**Comparison of films with (101) faces by mean nearest-neighbour distance and density of states near the Fermi level**

The table lists mean nearest-neighbour distance and density of states near the Fermi level for 16 films with (101) faces, calculated with PBE in GPAW 26.7.0.

```
crystal,crystal structure,film,mean nearest-neighbour distance (Å),DOS within 0.2 eV of the Fermi level (states/eV per atom)
In(101),I4/mmm,11.1 Å,3.298,0.450
Sn(101),I4_1/amd,11.3 Å,2.973,0.467
PtW(101),P4/mmm,11.4 Å,2.708,0.964
TlCu2Te2(101),I4/mmm,7.8 Å,2.680,0.417
MnGa(101),P4/mmm,8.7 Å,2.636,0.665
Ta2Si(101),I4/mcm,5.9 Å,2.577,0.903
NiAgRu2(101),–,"8 Å, Ag at the surface",2.551,1.380
Ta2Co(101),I4/mcm,9.7 Å,2.520,1.089
Al2Cu(101),I4/mcm,7.6 Å,2.517,0.374
SrCo2As2(101),I4/mmm,11.3 Å,2.458,0.764
CaCo2As2(101),I4/mmm,7.5 Å,2.410,0.620
NbNiSi(101),P4_2/mmc,6.6 Å,2.373,1.101
CoNiSi4(101),P4/mmm,12.4 Å,2.313,0.272
W2B(101),I4/mcm,7.3 Å,2.292,0.583
Co2B(101),I4/mcm,8.1 Å,2.068,1.178
Ni2B(101),I4/mcm,6.5 Å,2.026,0.678
```

The density of states near the Fermi level ranges from 0.272 states/eV per atom for CoNiSi4(101) to 1.380 states/eV per atom for NiAgRu2(101). The mean nearest-neighbour distance and the density of states near the Fermi level show no clear relation here. The mean nearest-neighbour distance hardly separates NiAgRu2(101) (2.551 Å) from Al2Cu(101) (2.517 Å), yet the density of states near the Fermi level does: 1.380 states/eV per atom for the first, 0.374 states/eV per atom for the second.